### Calculated Fermi velocity and density of states near the Fermi level for crystals of space group Cmmm

This brief covers 9 crystals of space group Cmmm. Their Fermi velocity and density of states near the Fermi level were calculated with LDA, run in FLEUR. All structures were relaxed with PBEsol before these calculations.

| crystal | mean Fermi velocity (×10⁵ m/s) | DOS within 0.2 eV of the Fermi level (states/eV per atom) |
|---|---|---|
| PdPt3 | 3.31 | 1.81 |
| AgRu3 | 3.56 | 1.33 |
| TaMn | 3.60 | 1.11 |
| Cu3Rh | 3.91 | 0.72 |
| TiNbMo2 | 4.10 | 1.05 |
| TiAl3 | 4.47 | 0.55 |
| NiCu3 | 4.96 | 0.50 |
| WMo3 | 7.22 | 0.61 |
| WSi | 8.22 | 0.57 |

The highest Fermi velocity belongs to WSi and the lowest Fermi velocity to PdPt3. The density of states near the Fermi level and the Fermi velocity broadly run in opposite directions: crystals with a higher density of states near the Fermi level generally have a lower Fermi velocity. Compare WMo3 with TiAl3: the density of states near the Fermi level is 0.61 states/eV per atom against 0.55 states/eV per atom, so higher for WMo3, while the Fermi velocity of WMo3 is higher, 7.22 ×10⁵ m/s against 4.47 ×10⁵ m/s. Similarly, WSi has a higher density of states near the Fermi level than NiCu3, at 0.57 states/eV per atom compared with 0.50 states/eV per atom, while its Fermi velocity is higher, at 8.22 ×10⁵ m/s compared with 4.96 ×10⁵ m/s.